# Results for crystals that contain oxygen: formation energy and Young's modulus

Calculated values of formation energy and Young's modulus are reported here for 9 crystals that contain oxygen. All calculations used SevenNet-l3i5 as implemented in SevenNet.

<table>
<tr><th>crystal</th><th>structure</th><th>formation energy (eV/atom)</th><th>Young's modulus (GPa)</th></tr>
<tr><td>GeSnO4</td><td>Cmmm</td><td>−1.577</td><td>257</td></tr>
<tr><td>Sc4AlGa3O12</td><td>R3</td><td>−2.771</td><td>209</td></tr>
<tr><td>MgTiGeO5</td><td>Amm2</td><td>−2.414</td><td>176</td></tr>
<tr><td>CsTeSeO6</td><td>Imma</td><td>−0.928</td><td>169</td></tr>
<tr><td>ScInCu2O4</td><td>C2/m</td><td>−1.754</td><td>100</td></tr>
<tr><td>Y2AuO4</td><td>I4/mmm</td><td>−2.358</td><td>96</td></tr>
<tr><td>ZnCuSi2O6</td><td>R3</td><td>−1.905</td><td>93</td></tr>
<tr><td>CaZn5O6</td><td>P-4m2</td><td>−1.634</td><td>64</td></tr>
<tr><td>SnSiO4</td><td>P2</td><td>−2.030</td><td>42</td></tr>
</table>

Of all entries, CsTeSeO6 shows the highest formation energy (−0.928 eV/atom) and Sc4AlGa3O12 the lowest (−2.771 eV/atom). Within this set, formation energy does not follow Young's modulus in any clear way.

Calculations of this type leave open whether these crystals can all be made. Some of them have so far existed only on paper.